# Crystals of space group Pm-3m: densities of states near the Fermi level

The densities of states near the Fermi level given here for 8 crystals of space group Pm-3m were obtained by calculation, using PBEsol as implemented in FLEUR. All crystal structures in this set come from an earlier relaxation with PBE. The column with the mean atomic mass is derived from the formula of each crystal rather than calculated.

| crystal | DOS within 0.2 eV of the Fermi level (states/eV per atom) | mean atomic mass (u) |
|---|---|---|
| TlMo3N | 0.6 | 101 |
| LuRh3B | 0.7 | 99 |
| TiIn3N4 | 0.4 | 56 |
| NbO | 0.4 | 54 |
| Sc3InB | 1.0 | 52 |
| TiGa3N4 | 0.3 | 39 |
| LaB6 | 0.1 | 29 |
| TiAl3N4 | 0.2 | 23 |

The density of states near the Fermi level ranges from 0.1 states/eV per atom for LaB6 to 1.0 states/eV per atom for Sc3InB. Crystals with a higher density of states near the Fermi level mostly have a higher mean atomic mass as well, though not in every case. Not every pair follows the trend. Sc3InB, whose density of states near the Fermi level is higher than that of TlMo3N (1.0 states/eV per atom versus 0.6 states/eV per atom), has a mean atomic mass of 52 u, which is lower than the 101 u found for TlMo3N. The series TiAl3N4 0.2 states/eV per atom, TiGa3N4 0.3 states/eV per atom, TiIn3N4 0.4 states/eV per atom replaces one element by the next heavier member of its group each time. The density of states near the Fermi level increases at each step.